### Crystals of space group I4_1/a: band gap, density and volume per atom

The table lists the band gap, density and volume per atom of 17 crystals of space group I4_1/a, as calculated with PBEsol in CP2K. The mean atomic mass follows from the composition and is therefore not a calculated result.

| crystal | band gap (eV) | mean atomic mass (u) | density (g/cm³) | volume per atom (Å³) |
|---|---|---|---|---|
| WBiO4 | 0.000 | 76.14 | 8.9 | 14.192 |
| HfGeO4 | 3.992 | 52.52 | 8.5 | 10.286 |
| WPO4 | 0.000 | 46.47 | 8.2 | 9.423 |
| WAsO4 | 0.000 | 53.79 | 7.8 | 11.388 |
| HfSiO4 | 4.954 | 45.10 | 7.8 | 9.624 |
| HfTiO4 | 3.207 | 48.39 | 7.7 | 10.428 |
| WSbO4 | 0.000 | 61.60 | 7.7 | 13.362 |
| YTaO4 | 4.454 | 55.64 | 7.6 | 12.091 |
| HfGeSe4 | 0.000 | 94.50 | 6.9 | 22.764 |
| SrWO4 | 4.505 | 55.91 | 6.4 | 14.617 |
| ZrGeO4 | 3.717 | 37.98 | 6.0 | 10.530 |
| ZnCu2O4 | 0.000 | 36.64 | 5.9 | 10.391 |
| SnSiO4 | 1.474 | 35.13 | 5.7 | 10.204 |
| BaWSe4 | 0.850 | 106.18 | 5.5 | 32.173 |
| BaMoSe4 | 0.456 | 91.53 | 4.8 | 31.854 |
| BaWS4 | 1.420 | 74.90 | 4.4 | 28.264 |
| BaMoS4 | 0.953 | 60.25 | 3.6 | 27.995 |

In most cases, the mean atomic mass is higher where the volume per atom is larger. One departure is seen for ZrGeO4, whose volume per atom of 10.530 Å³ is larger than the 10.286 Å³ of HfGeO4, while its mean atomic mass of 37.98 u is lower than the 52.52 u of HfGeO4.